The following table covers 11 point defects in crystals that contain oxygen. The maximum atomic spin moment and maximum gap near the Fermi level given there were calculated in the unnamed code with HSE03. For the structures themselves, I relied on an earlier relaxation with PBEsol.

| crystal | crystal structure | defect | max. spin moment of an atom (μB) | max. gap near the Fermi level (eV) |
|---|---|---|---|---|
| LaYCuAuO4 | P-6m2 | Mn-doped, cell of 48 atoms | 3.335 | 0.9 |
| ScInCu2O4 | P-3m1 | Cu-on-In antisite, −1% biaxial strain in the (0001) plane, cell of 32 atoms | 0.981 | 1.2 |
| K2TaSbO6 | Fm-3m | N-doped, cell of 40 atoms | 0.625 | 2.6 |
| Ba2ZrTiO6 | P4mm | N-doped, cell of 40 atoms | 0.625 | 2.3 |
| Sc2GaInO6 | R3 | Sc vacancy (site 1 of 2), cell of 39 atoms | 0.618 | 3.8 |
| ZnO | wurtzite | 12.5% N | 0.470 | 1.1 |
| AlGaCu2O4 | C2/m | Cu vacancy, +2.4% biaxial strain in the (10-10) plane, cell of 31 atoms | 0.319 | 1.8 |
| Mg3Zn2O5 | R-3m | Zn vacancy, cell of 39 atoms | 0.235 | 4.2 |
| Si2SnO6 | C2 | Al-doped, cell of 36 atoms | 0.224 | 4.5 |
| Al4SnO8 | C2/m | 8.33% Pb | 0.158 | 2.4 |
| ZrHfGe2O8 | I-4 | Ga-doped, cell of 24 atoms | 0.139 | 5.2 |

Crystals with a larger maximum atomic spin moment tend, on the whole, to have a smaller maximum gap near the Fermi level. An exception can be seen in N-doped K2TaSbO6, whose maximum atomic spin moment (0.625 μB) is larger than that of the Cu vacancy in AlGaCu2O4 (0.319 μB), while its maximum gap near the Fermi level (2.6 eV) is larger than that of the Cu vacancy in AlGaCu2O4 (1.8 eV). Taking separately the 3 crystals that contain copper, I find a mean maximum gap near the Fermi level of 1.3 eV, compared with 3.3 eV for the other crystals. Of the crystals in the table, Ga-doped ZrHfGe2O8 has the largest maximum gap near the Fermi level, at 5.2 eV, and Mn-doped LaYCuAuO4 has the smallest maximum gap near the Fermi level, at 0.9 eV.